Crystals of space group Pm that contain lanthanum: lattice parameter a, formation energy and density

Calculations with PET-OMAD-S in UPET 0.3.1 supply the lattice parameter a, formation energy and density of 8 crystals of space group Pm that contain lanthanum, which the following table sets side by side. Unlike the other columns, the mean atomic mass needs no calculation beyond the formula itself.

| crystal | mean atomic mass (u) | a (Å) | formation energy (eV/atom) | density (g/cm³) |
|---|---|---|---|---|
| NaLaAl2As2 | 60.95 | 5.76 | -0.4807 | 4.243 |
| KLaAl2As2 | 63.64 | 5.63 | -0.4674 | 3.468 |
| LaLu4Sc3S12 | 67.92 | 6.31 | -1.8491 | 5.291 |
| RbLaAl2As2 | 71.36 | 5.63 | -0.4638 | 3.724 |
| La3Lu4ScS12 | 77.31 | 6.52 | -1.9205 | 5.605 |
| Sr6Ca5La3 | 81.63 | 6.99 | 0.1268 | 3.133 |
| Sr6Ca3La5 | 95.75 | 6.90 | 0.1389 | 3.764 |
| Sr6CaLa7 | 109.87 | 6.58 | 0.1355 | 4.461 |

The mean lattice parameter a reaches 5.67 Å in the 3 crystals that contain aluminium and 6.66 Å in the remaining crystals. Crystals with a higher mean atomic mass mostly have a larger lattice parameter a as well. With a mean atomic mass of 109.87 u, Sr6CaLa7 outranks Sr6Ca5La3 at 81.63 u. Its lattice parameter a, however, comes out smaller: 6.58 Å for Sr6CaLa7 against 6.99 Å for Sr6Ca5La3.